The table below lists the degree of spin polarisation near the Fermi level, maximum atomic spin moment and density of states near the Fermi level of 11 crystals of two elements, calculated with BLYP in SIESTA 5.4.2. The structures used here are those obtained from a relaxation with PBE.

| crystal | degree of spin polarisation (%) | max. spin moment of an atom (μB) | DOS within 0.2 eV of the Fermi level (states/eV per atom) |
|---|---|---|---|
| Fe4Co (I4/m) | 8.1 | 2.538 | 0.5 |
| FeCu3 (Fm-3m) | 47.1 | 2.791 | 0.6 |
| Fe4Pt (R-3m) | 57.9 | 2.724 | 0.7 |
| Fe3Ge (Cu3Au type) | 42.5 | 2.227 | 0.8 |
| FeB (Pnma) | 65.3 | 1.258 | 0.8 |
| Fe5W3 (Im-3m) | 38.8 | 2.450 | 1.0 |
| Mn3Ge (Cu3Au type) | 48.0 | 1.808 | 1.2 |
| Ni3Cu (I4/mmm) | 68.4 | 0.521 | 1.2 |
| Co3Ir2 (Immm) | 27.2 | 1.613 | 1.3 |
| Ni3Cu (R-3m) | 72.8 | 0.626 | 1.4 |
| GaRu3 (P6_3/mmc) | 11.9 | 0.221 | 1.4 |

- Of the crystals in the table, FeCu3 has the largest maximum atomic spin moment (2.791 μB) and GaRu3 the smallest (0.221 μB).
- In most cases, a crystal with a larger maximum atomic spin moment has a lower density of states near the Fermi level.
- Mn3Ge and FeB run against this tendency. Mn3Ge has the larger maximum atomic spin moment of the two (1.808 μB against 1.258 μB), yet its density of states near the Fermi level is higher (1.2 states/eV per atom against 0.8 states/eV per atom).
- The 6 crystals that contain iron have a mean maximum atomic spin moment of 2.331 μB, the remaining ones a mean of 0.958 μB.